# Calculated gap between filled and empty levels, maximum shift of a host atom and defect formation energy of point defects in crystals that contain zinc

For 13 point defects in crystals that contain zinc, the table lists gap between filled and empty levels, maximum shift of a host atom and defect formation energy as calculated at the PBE level in VASP 6.6.1.

| crystal | crystal structure | defect | gap between filled and empty levels (eV) | max. shift of a host atom (Å) | defect formation energy (eV) |
|---|---|---|---|---|---|
| Mg2Zn3S5 | R3m | S vacancy (site 5 of 5), cell of 29 atoms | 1.838 | 0.49 | 3.767 |
| MgZn4O5 | Cm | O vacancy (site 2 of 5), cell of 29 atoms | 1.739 | 0.26 | 4.652 |
| Zn2BeTeS2 | Imm2 | Te-on-S antisite (next to 4 Zn), cell of 30 atoms | 1.452 | 0.26 | 1.024 |
| Zn3Cd2SeS4 | R3m | Zn-on-Cd antisite (site 2 of 2), cell of 30 atoms | 1.185 | 0.21 | -0.422 |
| Mg2ZnO3 | P-3m1 | O vacancy (next to 6 Mg), +1.2% biaxial strain in the (0001) plane, cell of 23 atoms | 0.978 | 0.01 | 6.644 |
| MgZn2SeS2 | P3m1 | Se-on-Mg antisite, +1.5% biaxial strain in the (0001) plane, cell of 24 atoms | 0.902 | 0.17 | 4.501 |
| Mg2Zn2CdO5 | R3m | Cd-on-Zn antisite (site 1 of 2), cell of 30 atoms | 0.783 | 0.18 | 1.016 |
| Mg2Zn2HgTe5 | R3m | Mg interstitial, cell of 31 atoms | 0.426 | 1.95 | 0.518 |
| Zn2TeS | R3m | Zn-on-Te antisite, cell of 28 atoms | 0.328 | 0.36 | 2.604 |
| ZnIn6GeN8 | P3m1 | N vacancy (site 2 of 4), cell of 31 atoms | 0.000 | 0.05 | 1.730 |
| ZnGeAs2 | I-42d | Ge vacancy, cell of 31 atoms | 0.000 | 0.24 | 2.925 |
| Mg5Zn2O7 | C2/m | H interstitial, cell of 43 atoms | 0.000 | 0.35 | 2.854 |
| MgZnSe2 | R-3m | H interstitial, cell of 29 atoms | 0.000 | 0.39 | 1.091 |

Among the 5 entries that contain sulfur, the gap between filled and empty levels averages 1.141 eV. The remaining crystals average 0.491 eV. The gap between filled and empty levels and the defect formation energy do not follow each other in any clear way here. The defects are neutral, and their energies are for atoms exchanged with the pure elements.